This report covers 14 crystals that contain indium. Their Fermi velocity and density of states near the Fermi level were obtained from revPBE calculations carried out in GPAW and are given in the following table. The structures used here were relaxed beforehand with PBE. Unlike the other columns, the mean atomic mass was not calculated but derived from the formula.

| crystal | mean Fermi velocity (×10⁵ m/s) | DOS within 0.2 eV of the Fermi level (states/eV per atom) | mean atomic mass (u) |
|---|---|---|---|
| NaInPCl (P-6m2) | 1.9 | 1.227 | 51.1 |
| LiInPCl (P-6m2) | 2.2 | 0.845 | 47.0 |
| ScInBiN (P3m1) | 4.2 | 0.422 | 95.7 |
| InCo2Sb (P-6m2) | 4.2 | 0.773 | 88.6 |
| InCuPCl (P-6m2) | 4.4 | 0.563 | 61.2 |
| InCuO2 (P4mm) | 4.9 | 0.367 | 52.6 |
| InAgPCl (P-6m2) | 5.3 | 0.511 | 72.3 |
| InAuSb2 (R3m) | 5.7 | 0.659 | 138.8 |
| InAuSb2 (P-4m2) | 6.3 | 0.535 | 138.8 |
| Li3In (Fm-3m) | 8.5 | 0.399 | 33.9 |
| InPdSn (P3m1) | 8.6 | 0.373 | 113.3 |
| InAgSn (P3m1) | 9.7 | 0.438 | 113.8 |
| InCu2Sb (P-6m2) | 9.7 | 0.320 | 90.9 |
| InAuSn (P3m1) | 10.5 | 0.420 | 143.5 |

Where the density of states near the Fermi level is higher, the Fermi velocity is usually lower. The comparison of InAgSn with InCuO2 runs against this tendency. Although the density of states near the Fermi level of InAgSn is higher, at 0.438 states/eV per atom compared with 0.367 states/eV per atom, its Fermi velocity of 9.7 ×10⁵ m/s is higher than the 4.9 ×10⁵ m/s of InCuO2. Although the density of states near the Fermi level of InCuO2 (0.367 states/eV per atom) is close to that of InPdSn (0.373 states/eV per atom), their Fermi velocities differ markedly, at 4.9 ×10⁵ m/s and 8.6 ×10⁵ m/s.